For this table we took 12 crystals of space group Imm2 and ran HSE06+D3(BJ) calculations in VASP to get their band gaps. All the crystal structures had been relaxed beforehand with PBEsol, and those were the structures the calculations used. The mean atomic mass column came from the formulas, not from the calculations.

| crystal | band gap (eV) | mean atomic mass (u) |
|---|---|---|
| CdHg2Te3 | 0.42 | 149.4 |
| MgCdHg3Te5 | 0.79 | 137.6 |
| Cd4HgTe3Se2 | 1.00 | 119.1 |
| MgCdHg3Se5 | 0.83 | 113.3 |
| Al2Ga3Sb5 | 1.21 | 87.2 |
| Al4GaSb5 | 1.64 | 78.6 |
| ZnCd4Se2S3 | 1.82 | 76.9 |
| Mg3Te2Se | 3.00 | 67.8 |
| B3Sb2As | 1.30 | 58.5 |
| Al2GaAs2P | 2.13 | 50.8 |
| Al5As4P | 2.10 | 46.6 |
| SiGe2SnO8 | 3.64 | 35.0 |

We saw band gap run against mean atomic mass in the main, so that a higher mean atomic mass usually went with a smaller band gap. ZnCd4Se2S3 and B3Sb2As were among the cases that broke the trend. With 76.9 u, ZnCd4Se2S3 had a mean atomic mass that was higher than the 58.5 u of B3Sb2As, and still its band gap of 1.82 eV was larger than the 1.30 eV of B3Sb2As. The 4 crystals that contain mercury had a mean band gap of 0.76 eV, compared with 2.10 eV for the others.